PET-OMAD-S calculations in UPET 0.3.1 gave the substitution energy and change in volume per atom listed here for 9 point defects in crystals that contain nickel.

```
crystal      crystal structure                      defect  substitution energy (eV)  change in volume (%)
In3Ni5AgAu7               Amm2  Al-doped, cell of 32 atoms                     -0.70                 -1.25
Zn2Ni2SbAs                P4mm  Ga-doped, cell of 24 atoms                     -0.24                 -0.30
ZrNi2              cubic Laves  Hf-doped, cell of 24 atoms                     -0.16                 -0.16
NbAl2Ni                  I-4m2  Ga-doped, cell of 36 atoms                      0.05                 -0.10
Ni2B                    I4/mcm   N-doped, cell of 24 atoms                      2.89                  0.43
NiIr2RuSi8                Cmmm  Zn-doped, cell of 24 atoms                      2.65                  0.58
LaNi2SiSn                 I4mm  Ga-doped, cell of 25 atoms                      0.46                  1.02
AlNi                      R-3m  Cd-doped, cell of 32 atoms                      1.41                  1.52
AlNiCuAg                 F-43m  Pb-doped, cell of 32 atoms                      2.05                  2.67
```

Substitution energy and change in volume per atom mostly rise together: a higher substitution energy usually means a larger change in volume per atom. N-doped Ni2B goes against this: its substitution energy is higher than that of Cd-doped AlNi (2.89 eV against 1.41 eV), yet its change in volume per atom is smaller (0.43 % against 1.52 %).

Only neutral defects are considered, and the pure elements serve as the source and sink for exchanged atoms.